The volume per atom and density of crystals that contain nickel

Calculations with PET-MAD-S 1.6 in UPET provided the volume per atom and density of 10 crystals that contain nickel, which are listed in the table below.

```json
[
  {"crystal": "CoNi3Si8", "structure": "C2/m", "volume per atom (Å³)": 12.735, "density (g/cm³)": 5.00},
  {"crystal": "Al2NiCu", "structure": "Imm2", "volume per atom (Å³)": 12.731, "density (g/cm³)": 5.75},
  {"crystal": "BeNi", "structure": "CsCl type", "volume per atom (Å³)": 8.635, "density (g/cm³)": 6.51},
  {"crystal": "KIn9CoNi", "structure": "P-6m2", "volume per atom (Å³)": 23.477, "density (g/cm³)": 7.01},
  {"crystal": "NiO", "structure": "rock salt", "volume per atom (Å³)": 8.692, "density (g/cm³)": 7.13},
  {"crystal": "Ni3Sn2P2", "structure": "R-3m", "volume per atom (Å³)": 15.559, "density (g/cm³)": 7.25},
  {"crystal": "NiCuSb2", "structure": "P-3m1", "volume per atom (Å³)": 18.210, "density (g/cm³)": 8.34},
  {"crystal": "NiCu5", "structure": "C2/m", "volume per atom (Å³)": 11.249, "density (g/cm³)": 9.26},
  {"crystal": "NiPd7B4", "structure": "Cm", "volume per atom (Å³)": 12.331, "density (g/cm³)": 9.50},
  {"crystal": "NiRu", "structure": "R-3m", "volume per atom (Å³)": 12.113, "density (g/cm³)": 10.95}
]
```

The values in the table reveal no clear connection between volume per atom and density. The mean atomic mass in u, divided by the volume per atom in Å³ and multiplied by 1.6605, gives the density in g/cm³. Of all entries, KIn9CoNi shows the largest volume per atom and BeNi the smallest, with values of 23.477 Å³ and 8.635 Å³.